The densities of states near the Fermi level of 9 crystals that contain ruthenium appear in the table that follows. They come from calculations with vdW-DF, carried out in SIESTA 5.4.2. It should be borne in mind that the atomic positions and cell shapes come from a prior relaxation with r2SCAN. The mean atomic mass listed here is fixed by the formula and is not part of the computed data.

```
crystal         structure  mean atomic mass (u)  DOS within 0.2 eV of the Fermi level (states/eV per atom)
NiRu2              P4/nmm                 86.94                                                      1.293
TaRuN              P4/nmm                 98.68                                                      0.666
RuO2               rutile                 44.36                                                      0.560
BaRu2As2           I4/mmm                 97.86                                                      0.354
RuMoN              P4/nmm                 70.34                                                      0.711
Pd3Pt2RuSi3            Pm                 99.42                                                      0.401
RuWN               P4/nmm                 99.64                                                      0.714
NbRuN              P4/nmm                 69.33                                                      0.693
Ru2P         antifluorite                 77.70                                                      1.284
```

The highest density of states near the Fermi level in the table belongs to NiRu2, at 1.293 states/eV per atom, and the lowest to BaRu2As2, at 0.354 states/eV per atom. The mean atomic mass does not follow the density of states near the Fermi level in any obvious way here. Although RuMoN and RuWN share practically the same density of states near the Fermi level (0.711 states/eV per atom, 0.714 states/eV per atom), their mean atomic masses of 70.34 u and 99.64 u are clearly apart.